Table of Debye temperature and elastic constant C33 for crystals that contain antimony

This report covers 10 crystals that contain antimony. Their Debye temperature and elastic constant C33 were obtained from PET-OMat-S calculations carried out with UPET 0.3.1.

| crystal | elastic Debye temperature (K) | C33 (GPa) |
|---|---|---|
| AuSn2Sb (P-3m1) | 99 | 74.0 |
| FeHgSb2 (P-3m1) | 189 | 80.9 |
| In8Sb3As4N (P3m1) | 166 | 84.9 |
| In4BSb5 (R3m) | 184 | 85.1 |
| Pt4Bi7Sb (R3) | 152 | 99.6 |
| AlGaSbAs (P3m1) | 292 | 113.3 |
| CaFeSbF (P4/nmm) | 283 | 117.5 |
| Ga4SbAsP2 (R3m) | 319 | 125.3 |
| Ni2SbBr (P-4m2) | 176 | 148.4 |
| Sr2VSbO6 (P4/mmm) | 544 | 304.6 |

Sr2VSbO6 has the highest elastic constant C33 in the table, at 304.6 GPa, and AuSn2Sb has the lowest elastic constant C33, at 74.0 GPa. If you compare two crystals from the table, the one with the higher elastic constant C33 usually also has the higher Debye temperature. An example that breaks the trend is Pt4Bi7Sb, which has a higher elastic constant C33 than FeHgSb2 (99.6 GPa and 80.9 GPa) but a Debye temperature that is lower (152 K and 189 K).